**Computed bulk modulus, density and shear modulus for crystals of space group P4/mbm**

This memo covers 10 crystals of space group P4/mbm. Their bulk modulus, density and shear modulus come from MACE-MPA-0 calculations run in MACE and are given in the table that follows.

| crystal | bulk modulus (GPa) | density (g/cm³) | shear modulus (GPa) |
|---|---|---|---|
| Y3Ag2 | 48.87 | 6.0 | 8.67 |
| Hf2AlNi2 | 139.44 | 10.3 | 54.74 |
| SrZrO3 | 145.05 | 5.2 | 87.06 |
| NbRuPb2O6 | 157.05 | 8.6 | 50.22 |
| Sr2TiRuO6 | 159.46 | 5.6 | 66.24 |
| HfPbO3 | 165.24 | 10.1 | 85.37 |
| MgHfO3 | 173.94 | 6.7 | 52.17 |
| ScAlO3 | 204.30 | 4.2 | 117.74 |
| MnCr2B2 | 265.55 | 6.8 | 187.63 |
| Nb2MnB2 | 282.52 | 7.7 | 164.57 |

Of the crystals listed, Hf2AlNi2 has the highest density (10.3 g/cm³) and ScAlO3 has the lowest density (4.2 g/cm³). In this table, density and shear modulus show no clear relation to each other. With almost equal density, 6.7 g/cm³ for MgHfO3 and 6.8 g/cm³ for MnCr2B2, the two crystals still differ clearly in shear modulus, at 52.17 GPa and 187.63 GPa. For the 3 crystals that contain hafnium, the mean density comes to 9.0 g/cm³. For all others it comes to 6.3 g/cm³.